For 9 crystals that contain oxygen, the table gives net spin moments per atom. The values come from BLYP calculations that I run in VASP 6.6.1. The structures come from an earlier relaxation with PBEsol, not with the method used here. No calculation goes into the mean atomic mass. The formula fixes it.

| crystal | structure | mean atomic mass (u) | net moment per atom (μB) |
|---|---|---|---|
| Sr2VGeO6 | P-3m1 | 39 | 0.10 |
| Sr2ZrRuO6 | I4/m | 46 | 0.20 |
| MnBO3 | R-3 | 23 | 0.20 |
| ZrHfMo2O8 | Pmmm | 49 | 0.33 |
| SrCaRu2O6 | I-42m | 43 | 0.35 |
| Sr2CdFeO4 | I4/mmm | 51 | 0.37 |
| Li2FeO2 | Immm | 20 | 0.40 |
| VSnO2 | R-3m | 50 | 0.46 |
| KYCrO3 | Imm2 | 38 | 0.51 |

Here the mean atomic mass and the net spin moment per atom seem unrelated, at least in any way the table makes clear. Sr2VGeO6 has the smallest net spin moment per atom, 0.10 μB, and KYCrO3 the largest, 0.51 μB. Averaged over the crystals that contain strontium, 4 in all, the net spin moment per atom is 0.26 μB. For the rest it is 0.38 μB.